The table below gives the Young's modulus, maximum zone-centre phonon frequency without LO shift and formation energy of 8 crystals of four elements, as calculated with MACE-MPA-0 in MACE 0.3.16.

```json
[
  {"crystal": "PaBa2YO6", "structure": "Fm-3m", "Young's modulus (GPa)": 153.3, "max. phonon at Γ, no LO shift (cm⁻¹)": 737.3, "formation energy (eV/atom)": -3.49},
  {"crystal": "HfGe2SnO8", "structure": "Cm", "Young's modulus (GPa)": 158.3, "max. phonon at Γ, no LO shift (cm⁻¹)": 733.6, "formation energy (eV/atom)": -2.20},
  {"crystal": "NaLiY2Se4", "structure": "C2/m", "Young's modulus (GPa)": 56.5, "max. phonon at Γ, no LO shift (cm⁻¹)": 243.2, "formation energy (eV/atom)": -1.71},
  {"crystal": "ZrHf3C3O", "structure": "Pmmm", "Young's modulus (GPa)": 402.7, "max. phonon at Γ, no LO shift (cm⁻¹)": 584.6, "formation energy (eV/atom)": -1.46},
  {"crystal": "MgSnPb2Te4", "structure": "P2/m", "Young's modulus (GPa)": 51.4, "max. phonon at Γ, no LO shift (cm⁻¹)": 159.0, "formation energy (eV/atom)": -0.49},
  {"crystal": "V2W2CN3", "structure": "Pmm2", "Young's modulus (GPa)": 425.2, "max. phonon at Γ, no LO shift (cm⁻¹)": 582.0, "formation energy (eV/atom)": -0.43},
  {"crystal": "W2Mo2Si7Ge", "structure": "Pm", "Young's modulus (GPa)": 444.4, "max. phonon at Γ, no LO shift (cm⁻¹)": 390.9, "formation energy (eV/atom)": -0.38},
  {"crystal": "Cu3AgAu2Sn2", "structure": "Amm2", "Young's modulus (GPa)": 41.4, "max. phonon at Γ, no LO shift (cm⁻¹)": 162.8, "formation energy (eV/atom)": 0.02}
]
```

The values of formation energy lie between -3.49 eV/atom, found for PaBa2YO6, and 0.02 eV/atom, found for Cu3AgAu2Sn2. Crystals with a higher maximum zone-centre phonon frequency without LO shift tend, on the whole, to have a lower formation energy. The tendency does not hold for V2W2CN3 and NaLiY2Se4. With a maximum zone-centre phonon frequency without LO shift of 582.0 cm⁻¹, V2W2CN3 lies above NaLiY2Se4 at 243.2 cm⁻¹, yet the formation energy of V2W2CN3 is higher, with -0.43 eV/atom against -1.71 eV/atom. An additional case of this kind is given by W2Mo2Si7Ge and MgSnPb2Te4, for which the higher maximum zone-centre phonon frequency without LO shift belongs to W2Mo2Si7Ge (390.9 cm⁻¹, compared with 159.0 cm⁻¹ for MgSnPb2Te4), whereas the formation energy of W2Mo2Si7Ge is higher (-0.38 eV/atom, compared with -0.49 eV/atom). The mean formation energy is -2.38 eV/atom for the 3 crystals that contain oxygen, as against -0.60 eV/atom for the rest of the table.